### Table of minimum direct gap, ionisation energy and electron affinity for films with (001) faces

This table contains 6 films with (001) faces together with their minimum direct gap, ionisation energy and electron affinity. None of the values were taken from elsewhere, since I calculated all of them with MS2 in GPAW. The atomic positions and cell shapes come from a relaxation that I had done before with PBEsol.

```
crystal          crystal structure                    film  minimum direct gap (eV)  ionisation energy (eV)  electron affinity (eV)
Ge(001)                    diamond         5.7 Å, H-capped                      2.3                   5.332                   3.079
TiO2(001)                        –   7 Å, O at the surface                      2.3                   6.276                   4.351
TiGeO4(001)                 I4_1/a                  10.2 Å                      3.2                   7.424                   4.471
Al2Ga2GeO8(001)               C2/m                   7.6 Å                      1.7                   6.912                   5.272
Ti3Se2O4(001)                    –  7 Å, Se at the surface                      0.9                   6.353                   5.482
Ti3S2O4(001)                     –   7 Å, S at the surface                      1.4                   7.103                   5.734
```

The minimum direct gap ranges from 0.9 eV for Ti3Se2O4(001) to 3.2 eV for TiGeO4(001). When I compared the minimum direct gap with the electron affinity, a larger minimum direct gap was most of the time linked to a smaller electron affinity. I noticed at least one case that does not fit. With 3.2 eV, the minimum direct gap of TiGeO4(001) is larger than the 2.3 eV of Ge(001), but the electron affinity of TiGeO4(001) is larger, at 4.471 eV against 3.079 eV. The 3 crystals that contain germanium have a mean minimum direct gap of 2.4 eV, while the others have a mean of 1.5 eV.